**Calculated minimum direct gaps of crystals of space group P4/mmm**

Here are the minimum direct gaps of 15 crystals of space group P4/mmm, as obtained from HSE06 calculations with the unnamed code. All geometries come from an earlier relaxation with PBE. The calculations do not produce the mean atomic mass. It is taken from the formula.

\begin{tabular}{lrr}
\hline
crystal & minimum direct gap (eV) & mean atomic mass (u) \\
\hline
KScZr2O6 & 3.4 & 36.2 \\
BaSrTi2O6 & 3.3 & 41.7 \\
KScSn2O6 & 3.5 & 41.7 \\
Ti2SiPbO6 & 2.9 & 42.7 \\
KTi2BiO6 & 3.6 & 44.0 \\
BaCaZr2O6 & 4.8 & 45.6 \\
BaHfAl2O6 & 4.0 & 46.6 \\
WMoO6 & 1.2 & 47.0 \\
Ba3Ti2SnO9 & 3.4 & 51.4 \\
Ba2SrZr3O9 & 5.0 & 52.0 \\
SrCaHf2O6 & 5.4 & 58.1 \\
Ba2ScTaO6 & 2.6 & 59.7 \\
Ba2TiPbO6 & 2.1 & 62.6 \\
Ba2ZrHfO6 & 5.0 & 64.0 \\
HfTiPb2O6 & 3.6 & 73.7 \\
\hline
\end{tabular}

The mean atomic mass does not follow the minimum direct gap in any clear way across these crystals.